For 16 crystals that contain nitrogen, the formation energy, density of states near the Fermi level, mean nearest-neighbour distance and density were calculated with AM05 using SIESTA 5.4.2, and the results are given below.

\begin{tabular}{lrrrr}
\hline
crystal & formation energy (eV/atom) & DOS within 0.2 eV of the Fermi level (states/eV per atom) & mean nearest-neighbour distance (Å) & density (g/cm³) \\
\hline
NbN (wurtzite) & -0.99 & 0.3 & 1.9757 & 6.882 \\
Ti2HgN2 (P4mm) & -1.11 & 0.4 & 2.0482 & 6.883 \\
VMoN2 (P6\_3/mmc) & -1.16 & 0.3 & 2.0751 & 8.009 \\
TiTaVN3 (Imm2) & -1.53 & 0.6 & 2.0887 & 9.367 \\
Ti2MoN3 (Immm) & -1.56 & 0.4 & 2.0904 & 6.813 \\
Ti2TaN3 (Immm) & -1.83 & 0.4 & 2.1138 & 9.067 \\
GaCu3N (Pm-3m) & 0.23 & 0.4 & 2.1268 & 7.516 \\
HfTi2TaN4 (P2/m) & -1.87 & 0.4 & 2.1461 & 10.457 \\
WMoN2 (P6\_3/mmc) & -0.69 & 0.3 & 2.1486 & 12.904 \\
TaNb3C2N2 (C2/m) & -1.01 & 0.3 & 2.1824 & 9.851 \\
Nb2W3C2N3 (Pm) & -0.78 & 0.2 & 2.1839 & 12.839 \\
Hf3TiN4 (Pmmm) & -2.02 & 0.3 & 2.2041 & 12.098 \\
TaN (WC type) & -1.47 & 0.0 & 2.2151 & 15.245 \\
ZrHf3N4 (Pmmm) & -2.04 & 0.3 & 2.2443 & 12.297 \\
Hf3C2N (I4/mmm) & -1.42 & 0.2 & 2.2776 & 13.258 \\
Ba2N (R-3m) & -0.63 & 0.6 & 2.7170 & 4.898 \\
\hline
\end{tabular}

A higher density generally went together with a lower density of states near the Fermi level. One exception was HfTi2TaN4: its density was higher than that of NbN (10.457 g/cm³ against 6.882 g/cm³), yet its density of states near the Fermi level was higher (0.4 states/eV per atom against 0.3 states/eV per atom). The highest density was found for TaN, at 15.245 g/cm³. The lowest density belonged to Ba2N, at 4.898 g/cm³.